For 12 crystals of space group P6_3/mmc that contain nitrogen, the lattice parameter c and basal-plane phonon-limited resistivity at 300 K were calculated with r2SCAN using the unnamed plane-wave code and are given below.

```
crystal   c (Å)  basal-plane phonon-limited resistivity at 300 K (μΩ cm)
Ti2AlN   13.614                                                     16.2
Ti2InN   14.018                                                     33.2
Ti3GaN2  18.116                                                     82.7
V2InN    13.281                                                     41.4
Ti3AlN2  18.496                                                     67.2
Ti3InN2  18.847                                                     85.6
Zr2InN   14.899                                                     29.4
Nb2AlN   14.445                                                     31.5
Ti2SiN   12.790                                                      9.5
Ti2GaN   13.249                                                     21.1
Hf2AlN   14.278                                                     16.8
Hf2InN   14.774                                                     22.2
```

The basal-plane phonon-limited resistivity at 300 K ranges from 9.5 μΩ cm for Ti2SiN to 85.6 μΩ cm for Ti3InN2. In general, the basal-plane phonon-limited resistivity at 300 K is higher where the lattice parameter c is larger. Hf2InN and V2InN run against this tendency. The lattice parameter c is 14.774 Å for Hf2InN and 13.281 Å for V2InN, but the basal-plane phonon-limited resistivity at 300 K of Hf2InN, 22.2 μΩ cm, is lower than that of V2InN, 41.4 μΩ cm. The series Ti2InN 33.2 μΩ cm, Zr2InN 29.4 μΩ cm, Hf2InN 22.2 μΩ cm differs in one element only, taken down its group, and the basal-plane phonon-limited resistivity at 300 K decreases throughout.